I calculated the outward shift of the neighbours and maximum shift of a host atom of 10 cadmium vacancies with PET-OMat-S in UPET and list the results in the table below.

| crystal | crystal structure | defect | mean outward shift of neighbours (Å) | max. shift of a host atom (Å) |
|---|---|---|---|---|
| CdNiO2 | R-3m | Cd vacancy, cell of 31 atoms | 0.12 | 0.12 |
| CdS | wurtzite | Cd vacancy, cell of 35 atoms | -0.11 | 0.13 |
| ZnCd2S3 | Imm2 | Cd vacancy, cell of 29 atoms | -0.07 | 0.15 |
| Cd4TeSe2S | P3m1 | Cd vacancy (next to 3 S and 1 Se), cell of 31 atoms | -0.06 | 0.20 |
| RbCdF3 | cubic perovskite | Cd vacancy, cell of 39 atoms | 0.15 | 0.22 |
| Cd5HgTe6 | P3m1 | Cd vacancy (site 5 of 5), cell of 35 atoms | -0.18 | 0.27 |
| Zn3Cd2HgTe6 | P3m1 | Cd vacancy (site 2 of 2), cell of 35 atoms | -0.26 | 0.28 |
| CdHgTeS | P3m1 | Cd vacancy, +0.8% biaxial strain in the (0001) plane, cell of 35 atoms | -0.36 | 0.41 |
| Cd8TeSe7 | Cm | Cd vacancy (site 3 of 8), cell of 31 atoms | -0.20 | 0.42 |
| Cd2TeSe | P-4m2 | Cd vacancy, cell of 31 atoms | -0.30 | 0.54 |

A larger outward shift of the neighbours mostly goes along with a smaller maximum shift of a host atom in this set. An exception: the Cd vacancy in RbCdF3 has a larger outward shift of the neighbours than the Cd vacancy in CdS (0.15 Å against -0.11 Å), yet its maximum shift of a host atom of 0.22 Å is larger than the 0.13 Å of the Cd vacancy in CdS. Averaged over the 6 crystals that contain tellurium, the maximum shift of a host atom is 0.35 Å. The remaining crystals average 0.15 Å.